The table lists 12 crystals that contain iron with their degree of spin polarisation near the Fermi level and net spin moment per atom. I calculated all values with BLYP in VASP. The geometries come from an earlier relaxation with PBEsol. Whether each crystal here can actually be made is beyond what these calculations show. Some exist only on paper.

| crystal | structure | degree of spin polarisation (%) | net moment per atom (μB) |
|---|---|---|---|
| MnFeNi5Ir | Pmm2 | 2 | 1.05 |
| FeCoPtRh | Pmmm | 2 | 1.27 |
| FeCoPdIr | Pmmm | 8 | 1.17 |
| Fe2B | I4/mcm | 16 | 1.12 |
| Fe2Ge | P6_3/mmc | 41 | 1.15 |
| Ti3Fe5 | Im-3m | 43 | 0.54 |
| Fe3Cu3Sb2 | P-4m2 | 45 | 0.80 |
| Fe2C | Pnnm | 53 | 1.00 |
| FeGe | P6/mmm | 57 | 0.64 |
| FeGe | zinc blende | 72 | 0.76 |
| FeB | Pnma | 76 | 0.56 |
| CaFeSO | P6_3mc | 78 | 0.99 |

Where the degree of spin polarisation near the Fermi level is higher, the net spin moment per atom is usually smaller. Compare CaFeSO with Ti3Fe5: CaFeSO has the higher degree of spin polarisation near the Fermi level (78 % versus 43 %), but a net spin moment per atom (0.99 μB) that is larger than that of Ti3Fe5 (0.54 μB). The largest net spin moment per atom in the table belongs to FeCoPtRh, at 1.27 μB, and the smallest to Ti3Fe5, at 0.54 μB.